Using GPAW 26.7.0 with HSE06@PBE, we calculated the band gaps of 15 crystals that contain fluorine. Here are the numbers. We took structures that had already been relaxed with PBEsol. The mean atomic mass needs no calculation of this kind, since the formula fixes it.

\begin{tabular}{lrrr}
\hline
crystal & structure & band gap (eV) & mean atomic mass (u) \\
\hline
CaHgF4 & Cmmm & 4.6 & 52.8 \\
CdPdF6 & R-3 & 4.0 & 41.6 \\
CaClF & P4/nmm & 7.3 & 31.5 \\
CsSnF3 & cubic perovskite & 2.2 & 61.7 \\
CsRbSnF6 & P-3m1 & 7.8 & 50.1 \\
KRuF6 & R-3m & 3.5 & 31.8 \\
Mg3NF3 & Pm-3m & 5.2 & 20.6 \\
YBi2O4F & P4/mmm & 2.3 & 73.7 \\
CaHf2ZnO4F4 & Cm & 5.9 & 50.2 \\
BaClF & P4/nmm & 6.8 & 63.9 \\
Rb2SrZnF6 & P4/mmm & 6.9 & 43.8 \\
ZnPtF6 & R-3 & 4.3 & 46.8 \\
InF3 & Pnma & 5.4 & 43.0 \\
LiTlGeF6 & F-43m & 5.7 & 44.2 \\
Cs2SnF6 & Fm-3m & 8.1 & 55.4 \\
\hline
\end{tabular}

For the band gap, the range runs from 2.2 eV for CsSnF3 up to 8.1 eV for Cs2SnF6. Comparing the mean atomic mass with the band gap across the table shows no clear pattern.